A comparison of electron affinity and ionisation energy among films with (10-11) faces

This section collects the electron affinity and ionisation energy of 11 films with (10-11) faces. Every value was obtained from HSE06 calculations carried out in the unnamed code.

| crystal | crystal structure | film | electron affinity (eV) | ionisation energy (eV) |
|---|---|---|---|---|
| CoAs2O6(10-11) | P-31m | 12.1 Å | 4.578 | 8.42 |
| ZrGe2O6(10-11) | P-31m | 12.4 Å | 3.220 | 8.24 |
| GeO2(10-11) | P3_121 | 3.4 Å | 5.720 | 7.86 |
| TiZnO3(10-11) | R-3 | 8.4 Å | 3.151 | 7.73 |
| ZnGeO3(10-11) | R-3 | 4.1 Å | 3.502 | 7.40 |
| MgGeO3(10-11) | R-3 | 8.2 Å | 2.827 | 7.00 |
| Hf2CN4(10-11) | P-3m1 | 8.5 Å | 2.276 | 6.23 |
| CaSnO3(10-11) | R-3 | 18.2 Å | 2.237 | 6.03 |
| Si(10-11) | P6_3/mmc | 10.3 Å, H-capped | 3.555 | 4.99 |
| MgZn2N2(10-11) | P-3m1 | 7.7 Å | 2.984 | 4.42 |
| SrMg2As2(10-11) | P-3m1 | 6.8 Å | 2.059 | 4.24 |

The electron affinity and the ionisation energy broadly rise together. Where the electron affinity is larger, the ionisation energy is usually higher too. A counterexample is provided by Si(10-11), whose electron affinity of 3.555 eV is larger than the 3.151 eV of TiZnO3(10-11), while its ionisation energy of 4.99 eV is lower than that of TiZnO3(10-11), which is 7.73 eV.